The formation energy and minimum optical phonon frequency of crystals of space group I4/mcm compared

Consider the 10 crystals of space group I4/mcm in the table below, whose formation energy and minimum optical phonon frequency have been obtained from SevenNet-0 calculations run in SevenNet 0.13.0.

| crystal | formation energy (eV/atom) | min. optical phonon at Γ (cm⁻¹) |
|---|---|---|
| CdPbTe2 | -0.309 | -49.26 |
| LaAlO3 | -3.344 | -54.74 |
| ScAlO3 | -3.120 | -274.32 |
| CoMo2 | -0.034 | 89.19 |
| PdSi2 | -0.179 | -144.10 |
| MgHfO3 | -2.891 | -280.81 |
| Zn2Ag | 0.032 | -42.98 |
| YAlO3 | -3.304 | -159.08 |
| Th2Ag | -0.077 | 43.46 |
| SrPbO3 | -1.735 | -124.44 |

Of all the crystals in the table, CoMo2 has the highest minimum optical phonon frequency, 89.19 cm⁻¹, and MgHfO3 the lowest, -280.81 cm⁻¹. If we order the crystals by minimum optical phonon frequency, the formation energy mostly increases along the list, so a higher minimum optical phonon frequency tends to come with a higher formation energy.

LaAlO3 and MgHfO3 go against this tendency. LaAlO3 has the higher minimum optical phonon frequency (-54.74 cm⁻¹ against -280.81 cm⁻¹), yet its formation energy is lower: -3.344 eV/atom against -2.891 eV/atom. Consider ScAlO3 -274.32 cm⁻¹, YAlO3 -159.08 cm⁻¹, LaAlO3 -54.74 cm⁻¹. Here one element moves down its group while the rest stays the same, and the minimum optical phonon frequency grows with every step.

The table reports phonon frequencies, and the negative ones deserve a word of explanation. By convention they mark imaginary frequencies, which show that the structure would not remain stable in this form.